The 14 crystals of space group Cmcm in the table were treated with PBEsol in VASP 6.6.1, and their formation energy, mean nearest-neighbour distance and maximum atomic spin moment are given as calculated. The mean atomic mass is not a calculated result but follows directly from the chemical formula.

| crystal | formation energy (eV/atom) | mean atomic mass (u) | mean nearest-neighbour distance (Å) | max. spin moment of an atom (μB) |
|---|---|---|---|---|
| MnCu2Sn | 0.0574 | 75.19 | 2.61 | 3.219 |
| FeNi6Pt | -0.0609 | 75.39 | 2.47 | 2.866 |
| FeCo6 | 0.2042 | 58.49 | 2.27 | 2.309 |
| Co6Ir | 0.2934 | 77.97 | 2.33 | 1.735 |
| AlCoRu | -0.1699 | 62.33 | 2.45 | 1.504 |
| MgCdNiO3 | -1.4026 | 40.57 | 2.03 | 1.191 |
| TiCrB3 | -0.6175 | 26.46 | 1.94 | 1.078 |
| MgVO3 | -2.6099 | 24.65 | 1.82 | 0.992 |
| CuSO4 | -1.1399 | 26.60 | 1.56 | 0.651 |
| CuSeO4 | -0.6087 | 34.42 | 1.72 | 0.634 |
| FeHSe2 | -0.0995 | 53.70 | 2.05 | 0.544 |
| NaV2O5 | -2.3773 | 25.61 | 1.80 | 0.537 |
| FeHS2 | -0.2999 | 30.24 | 1.92 | 0.514 |
| CrCoO4 | -1.5205 | 29.15 | 1.71 | 0.370 |

Ordered by mean nearest-neighbour distance, the crystals fall roughly into the same order of mean atomic mass. Compared with CuSeO4, TiCrB3 has a larger mean nearest-neighbour distance (1.94 Å against 1.72 Å) but a lower mean atomic mass (26.46 u against 34.42 u), contrary to the trend. At the top of the mean nearest-neighbour distance scale stands MnCu2Sn with 2.61 Å, at the bottom CuSO4 with 1.56 Å.